The table collects PBEsol results from VASP for the defect formation energy and maximum shift of a host atom of 9 point defects in crystals that contain tellurium.

| crystal | crystal structure | defect | defect formation energy (eV) | max. shift of a host atom (Å) |
|---|---|---|---|---|
| Al2TeSe | – | Te-on-Se antisite, sheet, cell of 36 atoms | 0.59 | 0.109 |
| Cd2TeSe | P3m1 | Se-on-Te antisite, cell of 36 atoms | −0.41 | 0.144 |
| GeTe | R3m | Ge vacancy, cell of 31 atoms | 0.53 | 0.146 |
| Hg3TeS2 | P3m1 | S-on-Te antisite, cell of 24 atoms | −0.20 | 0.261 |
| AgAuTe4 | P2/c | H interstitial, cell of 25 atoms | 0.57 | 0.337 |
| SnTe2 | Fd-3m | Sn-on-Te antisite, cell of 24 atoms | 0.04 | 0.346 |
| Pb2TeS | R-3m | Te-on-Pb antisite, cell of 28 atoms | 1.87 | 0.455 |
| ReTeS | F-43m | Re interstitial, cell of 25 atoms | 4.30 | 0.789 |
| SnPbTe2 | R-3m | Pb interstitial, cell of 29 atoms | 2.22 | 3.265 |

The maximum shift of a host atom ranges from 0.109 Å for the Te-on-Se antisite in Al2TeSe to 3.265 Å for the Pb interstitial in SnPbTe2. A larger maximum shift of a host atom largely goes together with a higher defect formation energy, though not for every pair of crystals. The tendency does not hold for the S-on-Te antisite in Hg3TeS2 and the Te-on-Se antisite in Al2TeSe. With a maximum shift of a host atom of 0.261 Å, the S-on-Te antisite in Hg3TeS2 exceeds the Te-on-Se antisite in Al2TeSe (0.109 Å) in this respect, but its defect formation energy of −0.20 eV is lower than that of the Te-on-Se antisite in Al2TeSe, which is 0.59 eV. All defects are neutral, and their energies refer to atoms exchanged with the pure elements.